**Calculated values of volume per atom and longitudinal speed of sound across crystals of space group C2/m**

Using MACE-MPA-0 as implemented in MACE, we computed the volume per atom and longitudinal speed of sound of 10 crystals of space group C2/m. The table below summarizes these values. No calculation is needed for the mean atomic mass, which follows from the formula of each crystal.

| crystal | volume per atom (Å³) | mean atomic mass (u) | longitudinal speed of sound (km/s) |
|---|---|---|---|
| Y2InCu3O6 | 15.46 | 48.27 | 5.5 |
| GdGa3O6 | 12.85 | 46.24 | 5.6 |
| ZrV2N3 | 10.12 | 39.19 | 7.1 |
| Na2CrInO4 | 11.93 | 34.60 | 6.1 |
| Ta3AlC4 | 10.94 | 77.23 | 6.8 |
| Co2NiPt | 12.39 | 92.91 | 5.3 |
| Hf3NbO8 | 12.66 | 63.03 | 6.2 |
| YAl2Cu3O6 | 11.88 | 35.79 | 6.6 |
| Fe3Ni2 | 11.58 | 56.98 | 5.5 |
| Cd2Sn3O8 | 14.19 | 54.53 | 4.9 |

The longitudinal speed of sound ranges from 4.9 km/s for Cd2Sn3O8 up to 7.1 km/s for ZrV2N3. There is a broad tendency for the longitudinal speed of sound to be lower in crystals whose volume per atom is larger. An exception is Hf3NbO8: its volume per atom is larger than that of Fe3Ni2 (12.66 Å³ against 11.58 Å³), yet its longitudinal speed of sound is higher (6.2 km/s against 5.5 km/s). GdGa3O6 and Co2NiPt likewise do not follow the pattern: with a volume per atom of 12.85 Å³, GdGa3O6 lies above Co2NiPt at 12.39 Å³, but the longitudinal speed of sound of GdGa3O6, 5.6 km/s, is higher than the 5.3 km/s found for Co2NiPt.